VASP calculations at the PBEsol level provide the density of states near the Fermi level and maximum atomic spin moment listed here for 10 point defects in crystals that contain nickel.

| crystal | crystal structure | defect | DOS within 0.4 eV of the Fermi level (states/eV per atom) | max. spin moment of an atom (μB) |
|---|---|---|---|---|
| FeNi6Pt | P4/mmm | 16.7% Au | 1.1 | 2.83 |
| Fe2Co3Ni3 | P4mm | 8.33% Zn | 0.9 | 2.66 |
| FeNi3 | Cmmm | 8.33% Cu | 1.1 | 2.62 |
| Fe8CoNi7 | P2/m | 7.14% Cu | 0.9 | 2.54 |
| FeNi | R-3m | Fe-on-Ni antisite, cell of 32 atoms | 1.1 | 2.51 |
| NiPd | R-3m | 25% Co | 1.4 | 1.96 |
| FeCo2NiB2 | Cm | Cr-doped, cell of 36 atoms | 1.0 | 1.93 |
| Ni6Pt | R-3m | 16.7% Pd | 1.5 | 0.72 |
| Ni3Pt | Cmmm | 16.7% Cu | 1.4 | 0.70 |
| NiCuO4 | Imma | Cr-doped, cell of 24 atoms | 0.4 | 0.26 |

Maximum atomic spin moment ranges from 0.26 μB for Cr-doped NiCuO4 to 2.83 μB for FeNi6Pt with 16.7% Au. No clear relation between maximum atomic spin moment and density of states near the Fermi level can be seen in this table. Averaged over the 6 crystals that contain iron, the maximum atomic spin moment is 2.52 μB. For the rest it is 0.91 μB.